Table of mean nearest-neighbour distance and formation energy for crystals of space group Cmme

Listed here are 16 crystals of space group Cmme with their mean nearest-neighbour distance and formation energy. The values come from calculations with PET-MAD-S 1.6, run in UPET 0.3.1.

```
crystal      mean nearest-neighbour distance (Å)  formation energy (eV/atom)
Zr2HfTiN4                                 2.2224                      −1.939
Mg3AsP                                    2.6048                      −0.625
ScInGeTe4                                 2.9421                      −0.568
Al4CuPt                                   2.5725                      −0.438
Ti3TaZn2Si2                               2.7322                      −0.392
WMoSi4                                    2.5811                      −0.389
SnBi2Se4                                  2.9253                      −0.341
Al4CuAu                                   2.5798                      −0.146
VMoGe4                                    2.6509                      −0.067
WSiGe                                     2.6136                      −0.065
TiAl4Cu                                   2.5567                      −0.056
TiMo                                      2.7004                      −0.039
NbMo                                      2.7323                      −0.035
TaWMo4                                    2.7260                      −0.035
Al4CuAg                                   2.5743                      −0.019
Cd3BiAs                                   2.7919                       0.049
```

No clear relation between formation energy and mean nearest-neighbour distance appears in this table. Of the crystals listed, ScInGeTe4 has the largest mean nearest-neighbour distance, 2.9421 Å, and Zr2HfTiN4 the smallest, 2.2224 Å.